The table below lists the density of states near the Fermi level and maximum atomic spin moment of 14 point defects in crystals that contain cobalt. All values were calculated with PBE in SIESTA.

```
crystal,crystal structure,defect,DOS within 0.4 eV of the Fermi level (states/eV per atom),max. spin moment of an atom (μB)
TaNb2Co8Ni,Pmm2,6.25% Mn,0.890,2.08
CoIrRu2,P3m1,16.7% Au,1.109,1.74
CoNiCu,P3m1,"Ni vacancy, cell of 26 atoms",1.091,1.71
Fe4Co3Ni,P4/mmm,16.7% Cu,0.893,2.84
CoSe2,Pa-3,12.5% Te,0.572,0.96
TaCo6W,P-6m2,16.7% Ni,0.842,0.43
Fe2CoNi,P4/mmm,12.5% Cu,1.043,2.78
Co3Rh2Ru,P3m1,8.33% Ni,1.185,1.76
Co,hcp,"4.17% Fe, −3% biaxial strain in the (0001) plane",1.001,2.51
CoIr,P4/nmm,6.25% Mn,1.171,3.29
FeCo2Ni,Cmmm,12.5% Al,1.051,2.58
Al2Co,P-3m1,12.5% Zn,0.687,1.51
Fe3Co2Ni,P4/mmm,"8.33% Cu, −3% biaxial strain in the (001) plane",0.901,2.79
TiNbCo4,F-43m,"Nb-on-Co antisite, cell of 24 atoms",1.409,0.02
```

We see no clear trend connecting the density of states near the Fermi level to the maximum atomic spin moment here. The density of states near the Fermi level ranges from 0.572 states/eV per atom for CoSe2 with 12.5% Te to 1.409 states/eV per atom for the Nb-on-Co antisite in TiNbCo4.